# Calculated band gaps of crystals that contain tellurium

This table gives the band gaps of 8 crystals that contain tellurium. The values come from sX-LDA calculations run in VASP. The crystal structures had been relaxed with r2SCAN before these calculations. No calculation was needed for the mean atomic mass. The formula determines it.

| crystal | structure | mean atomic mass (u) | band gap (eV) |
|---|---|---|---|
| MgTe | P4_2/mnm | 76 | 2.7 |
| Al2CuAgTe4 | I-4 | 92 | 1.9 |
| Zn3TeSeS | Imm2 | 72 | 1.8 |
| Zn3CdTe4 | Pmm2 | 102 | 1.7 |
| HgTe | P3_221 | 164 | 0.9 |
| PdPt3Te5Se3 | R3 | 131 | 0.0 |
| Hg3TeSeS | Imm2 | 140 | 0.0 |
| La2SbTe3 | P4/nmm | 130 | 0.0 |

The band gap mostly falls as the mean atomic mass rises. Crystals with a higher mean atomic mass usually show a smaller band gap. Against the trend, the band gap of HgTe is larger than that of PdPt3Te5Se3, at 0.9 eV against 0.0 eV. This holds although the mean atomic mass of HgTe is higher, at 164 u against 131 u.